Density of states near the Fermi level and maximum atomic spin moment of point defects in crystals that contain titanium

Below are density of states near the Fermi level and maximum atomic spin moment for 10 point defects in crystals that contain titanium. They come from calculations with PBEsol, carried out in VASP 6.6.1.

```
crystal,crystal structure,defect,DOS within 0.4 eV of the Fermi level (states/eV per atom),max. spin moment of an atom (μB)
TiWN2,P-6m2,"Mn-doped, cell of 36 atoms",0.32,2.39
ZrTi2CrN4,Cm,"Ru-doped, cell of 32 atoms",0.33,1.86
Hf2TiVO8,P2/m,"O vacancy (next to 2 Hf and 1 Ti), cell of 23 atoms",0.34,1.51
TiVO4,P-42_1m,"V-on-Ti antisite, cell of 24 atoms",0.40,1.07
TiV3O8,Cmmm,"Ti-on-V antisite (site 1 of 2), cell of 24 atoms",0.41,1.04
TiWN,P3m1,"Mn-doped, cell of 27 atoms",0.47,1.80
TiCrC2,R-3m,"Ti vacancy, cell of 27 atoms",0.49,0.00
TiAu2,I4/mmm,11.1% Ta,0.65,0.31
Ti2Al3Co,Pmm2,16.7% Ga,0.80,0.83
Ti2VPt,Heusler,"Zn-doped, cell of 32 atoms",1.00,1.22
```

Mn-doped TiWN2 has the largest maximum atomic spin moment here, at 2.39 μB, and the Ti vacancy in TiCrC2 the smallest, at 0.00 μB. There is a tendency for the density of states near the Fermi level to go down as the maximum atomic spin moment goes up, with some exceptions. The tendency does not hold for Zn-doped Ti2VPt and the Ti vacancy in TiCrC2. Although Zn-doped Ti2VPt has the larger maximum atomic spin moment, 1.22 μB compared with 0.00 μB, its density of states near the Fermi level of 1.00 states/eV per atom is higher than the 0.49 states/eV per atom of the Ti vacancy in TiCrC2.